Films that contain lead compared by work function and density of states near the Fermi level

The values in the following table, the work function and density of states near the Fermi level of 14 films that contain lead, were obtained from PBE calculations in SIESTA 5.4.2. All structures had been relaxed with PBEsol before the properties were calculated with a different method.

```
crystal            crystal structure                     film  work function (eV)  DOS within 0.2 eV of the Fermi level (states/eV per atom)
CaCdPb(10-10)                  P-62m                    6.7 Å                2.74                                                       0.64
NaInPtPb(110)                  F-43m                    7.3 Å                2.75                                                       0.49
BaPb3(0001)                     R-3m                   22.9 Å                2.77                                                       0.49
Ti4HgPbC2(11-20)               P-6m2                    7.8 Å                3.06                                                       0.77
Sc4CdPb(11-20)                 P-6m2                    7.5 Å                3.12                                                       1.59
AuRhPb4(100)                    I422                    7.0 Å                3.39                                                       0.51
SnPb(11-20)                     R-3m                    6.8 Å                3.62                                                       0.40
CdNiHg2Pb2(11-20)               R-3m                    4.6 Å                3.65                                                       0.49
Zr4AlPb(11-20)                 P-6m2                    5.0 Å                3.67                                                       1.36
Ti5Pb2Sb8(101)                     –  11 Å, Pb at the surface                3.68                                                       0.64
YAuPb(110)              half-Heusler                    7.1 Å                3.72                                                       0.95
Ta9Ga4Pb2(100)                     –  10 Å, Pb at the surface                3.82                                                       0.59
Ga2Pd4PbSb(100)                    –   7 Å, Pb at the surface                3.96                                                       0.45
Ge3Pb(11-20)                    P3m1                   10.5 Å                4.26                                                       0.31
```

The density of states near the Fermi level ranges from 0.31 states/eV per atom for Ge3Pb(11-20) up to 1.59 states/eV per atom for Sc4CdPb(11-20). Sorting the crystals by work function leaves their density of states near the Fermi level without any recognisable pattern. For Zr4AlPb(11-20) and Ti5Pb2Sb8(101), the work functions nearly agree at 3.67 eV and 3.68 eV, while the densities of states near the Fermi level, 1.36 states/eV per atom and 0.64 states/eV per atom, are clearly apart.